This entry covers 7 crystals that contain gold. Their minimum direct gaps come from LDA calculations run in GPAW 26.7.0. The structures used here come from an earlier relaxation with PBEsol. The column for the mean atomic mass is taken from the formula rather than from the calculations.

```json
[
  {"crystal": "LiAuF6 (R-3)", "minimum direct gap (eV)": 2.1, "mean atomic mass (u)": 39.74},
  {"crystal": "AuPTe2O8 (P2)", "minimum direct gap (eV)": 0.4, "mean atomic mass (u)": 50.93},
  {"crystal": "Ga2CuAuO4 (P-6m2)", "minimum direct gap (eV)": 1.4, "mean atomic mass (u)": 57.99},
  {"crystal": "AuBiTe2O8 (P2)", "minimum direct gap (eV)": 1.0, "mean atomic mass (u)": 65.76},
  {"crystal": "NbAu3Se4 (P-43m)", "minimum direct gap (eV)": 0.9, "mean atomic mass (u)": 124.96},
  {"crystal": "AuAsTe2 (P3m1)", "minimum direct gap (eV)": 0.2, "mean atomic mass (u)": 131.77},
  {"crystal": "Au8SO3 (P-42m)", "minimum direct gap (eV)": 0.4, "mean atomic mass (u)": 137.98}
]
```

Crystals with a higher mean atomic mass mostly have a smaller minimum direct gap. AuBiTe2O8 does not fit this tendency. Its mean atomic mass is higher than that of AuPTe2O8 (65.76 u against 50.93 u), yet its minimum direct gap is larger (1.0 eV against 0.4 eV).

The minimum direct gap ranges from 0.2 eV for AuAsTe2 up to 2.1 eV for LiAuF6. For the 3 crystals that contain tellurium, the mean minimum direct gap is 0.5 eV, while the other crystals average 1.2 eV. Keep in mind that these calculations say nothing about whether each crystal can be made. Some are known only from calculations.